**A table of mean nearest-neighbour distance, longitudinal speed of sound, shear modulus and transverse speed of sound for crystals that contain tungsten**

The table below lists the mean nearest-neighbour distance, longitudinal speed of sound, shear modulus and transverse speed of sound of 13 crystals that contain tungsten, all calculated with MACE-MPA-0 in MACE.

| crystal | mean nearest-neighbour distance (Å) | longitudinal speed of sound (km/s) | shear modulus (GPa) | transverse speed of sound (km/s) |
|---|---|---|---|---|
| Cu5W (R-3c) | 2.58 | 4.8 | 52 | 2.2 |
| WSnO5 (Pmn2_1) | 1.92 | 6.1 | 60 | 3.1 |
| AlIn5WO12 (P1) | 2.00 | 5.8 | 60 | 3.0 |
| TiRuWN3 (Pm) | 2.04 | 5.6 | 77 | 2.7 |
| NbAl10W (P312) | 2.74 | 7.1 | 79 | 4.0 |
| TaW (Cmmm) | 2.79 | 4.9 | 95 | 2.3 |
| NbWSi2Ge2 (Amm2) | 2.66 | 6.4 | 132 | 3.9 |
| Cr2WSi6 (C222) | 2.46 | 8.0 | 153 | 4.8 |
| TaVWC3 (Imm2) | 2.13 | 6.7 | 157 | 3.6 |
| WSiGe (Fmm2) | 2.62 | 6.3 | 157 | 3.8 |
| TaW3Si8 (I4/mmm) | 2.62 | 7.4 | 185 | 4.4 |
| WMoSi4 (P4/nmm) | 2.61 | 8.1 | 189 | 4.9 |
| HfWC2 (P4/mmm) | 2.24 | 6.5 | 196 | 3.7 |

Crystals with a higher shear modulus mostly have a higher longitudinal speed of sound as well. Compare WSiGe with NbAl10W. The shear modulus is higher for WSiGe, 157 GPa against 79 GPa, and still the longitudinal speed of sound of WSiGe is lower: 6.3 km/s against 7.1 km/s. Calculations like these say nothing about whether each crystal can be made, and some of the crystals are purely theoretical.